The elastic constant C33, maximum zone-centre phonon frequency without LO shift, elastic constant C12 and elastic constant C11 of crystals of space group P4/mmm that contain magnesium

In this table you will find 6 crystals of space group P4/mmm that contain magnesium. I computed their elastic constant C33, maximum zone-centre phonon frequency without LO shift, elastic constant C12 and elastic constant C11 with PBEsol, running the unnamed code. Keep in mind that some of these crystals exist only on paper, and calculations like these do not show which of them can be made.

```
crystal	C33 (GPa)	max. phonon at Γ, no LO shift (cm⁻¹)	C12 (GPa)	C11 (GPa)
LaMg7	49.9	239.3	8	76.2
MgZr2Ti	95.2	252.9	34	153.2
MgZr2As3Cl	193.9	267.7	91	142.6
MgZr2P3Cl	221.3	352.1	96	163.6
MgZr2N3Cl	353.6	637.4	87	373.6
Mg2HfTiO6	362.4	902.9	172	290.1
```

Sorting the crystals by maximum zone-centre phonon frequency without LO shift gives exactly the same order as sorting them by elastic constant C33, without exception.